The table lists the minimum direct gaps of 8 crystals that contain titanium, as calculated with TASK in GPAW 26.7.0. Relaxation of the crystal structures had been carried out with PBEsol before these calculations. The mean atomic mass is not a result of the calculations but follows from the chemical formula.

| crystal | structure | minimum direct gap (eV) | mean atomic mass (u) |
|---|---|---|---|
| HfTiPb2O6 | P4/mmm | 2.44 | 73.7 |
| Mg2HfTiO6 | Fm-3m | 3.79 | 37.1 |
| PbTiO3 | cubic perovskite | 2.34 | 60.6 |
| Sr2TiO4 | I4/mmm | 2.96 | 41.0 |
| Ba2TiPbO6 | Fm-3m | 2.29 | 62.6 |
| TiPdGe | half-Heusler | 1.70 | 75.6 |
| TiZn2SiO6 | R3 | 3.50 | 30.3 |
| HfTiPb2O6 | Fm-3m | 3.46 | 73.7 |

With 3.79 eV, the minimum direct gap of Mg2HfTiO6 is the largest in the table. That of TiPdGe, 1.70 eV, is the smallest. Crystals with a larger minimum direct gap tend to have a lower mean atomic mass.

One departure is seen for HfTiPb2O6 (Fm-3m), whose minimum direct gap of 3.46 eV is larger than the 2.34 eV of PbTiO3, while its mean atomic mass of 73.7 u is higher than the 60.6 u of PbTiO3. TiZn2SiO6 and HfTiPb2O6 (Fm-3m) are nearly alike in minimum direct gap (3.50 eV and 3.46 eV) yet differ clearly in mean atomic mass (30.3 u and 73.7 u). A mean minimum direct gap of 3.23 eV is found for the 3 crystals that contain hafnium. The others average 2.56 eV. The ability to make all of these crystals is not demonstrated by such calculations, and some of them are known only on paper.